The values in the table below are the band gaps of 13 crystals that contain germanium, calculated with HSE06@PBE using GPAW. For the structures, I took the ones previously relaxed with PBEsol. The mean atomic mass is listed only for reference, since it follows from the formula rather than from the calculations.

<table>
<tr><th>crystal</th><th>structure</th><th>mean atomic mass (u)</th><th>band gap (eV)</th></tr>
<tr><td>SiGe3O8</td><td>C2</td><td>31.2</td><td>5.7</td></tr>
<tr><td>Si7Ge5</td><td>Cm</td><td>46.6</td><td>1.1</td></tr>
<tr><td>GeSiC2</td><td>P31m</td><td>31.2</td><td>1.4</td></tr>
<tr><td>Ge5Te2Se2S</td><td>Cm</td><td>80.8</td><td>0.5</td></tr>
<tr><td>SiGe</td><td>P6_3/mmc</td><td>50.4</td><td>1.0</td></tr>
<tr><td>HfGe2N4</td><td>R3m</td><td>54.3</td><td>2.1</td></tr>
<tr><td>GeO2</td><td>P6_3/mmc</td><td>34.9</td><td>4.8</td></tr>
<tr><td>MgZn3Ge4O12</td><td>C2</td><td>35.1</td><td>4.1</td></tr>
<tr><td>Li8SiGeO8</td><td>Amm2</td><td>15.8</td><td>6.5</td></tr>
<tr><td>ZrHfSi3GeN8</td><td>Pm</td><td>38.5</td><td>3.6</td></tr>
<tr><td>SrCa2Ga3Ge3H3</td><td>R3</td><td>49.8</td><td>0.9</td></tr>
<tr><td>HfSiGeO6</td><td>P2</td><td>41.7</td><td>6.3</td></tr>
<tr><td>Si3GeO8</td><td>R-3</td><td>23.7</td><td>4.7</td></tr>
</table>

- The band gap tends to move opposite to the mean atomic mass, in the sense that crystals whose mean atomic mass is higher mostly have a smaller band gap.
- An example that does not follow the pattern is HfSiGeO6, whose mean atomic mass of 41.7 u exceeds the 31.2 u of GeSiC2, while the band gap of HfSiGeO6 (6.3 eV) is larger than that of GeSiC2 (1.4 eV).
- Of all the crystals in the table, Li8SiGeO8 has the largest band gap, at 6.5 eV, while Ge5Te2Se2S has the smallest, at 0.5 eV.
- If you separate out the 6 crystals that contain oxygen, their mean band gap is 5.3 eV, against 1.5 eV for the remaining ones.